**Crystals that contain arsenic: density, density of states near the Fermi level and mean nearest-neighbour distance**

The following table gathers calculated density, density of states near the Fermi level and mean nearest-neighbour distance for 10 crystals that contain arsenic. The calculations were performed in VASP 6.6.1 at the r2SCAN level. The mean atomic mass is not a result of the calculations but follows directly from the chemical formula.

```
crystal,structure,density (g/cm³),mean atomic mass (u),DOS within 0.2 eV of the Fermi level (states/eV per atom),mean nearest-neighbour distance (Å)
SbAsTe2Se,Imm2,6.18,106.2,0.50,2.84
CdPd5As,P4/mmm,10.53,102.8,0.32,2.59
BaRu2As2,I4/mmm,7.55,97.9,0.34,2.63
Nb2WMoAs4,Pmm2,9.42,95.7,0.45,2.58
MoAs,NiAs type,8.75,85.4,0.48,2.55
GaInAs2,R-3m,6.64,83.6,0.53,2.72
AlWAsC,P3m1,7.71,74.4,0.54,2.13
In4AsN3,Cm,6.51,72.0,0.09,2.24
Fe3As,Pm-3n,8.15,60.6,0.57,2.38
BAs,rock salt,5.85,42.9,0.37,2.30
```

Knowing the density of states near the Fermi level of a crystal in this set would tell one little about its mean atomic mass. Of the crystals in the table, Fe3As has the highest density of states near the Fermi level, at 0.57 states/eV per atom, and In4AsN3 the lowest, at 0.09 states/eV per atom.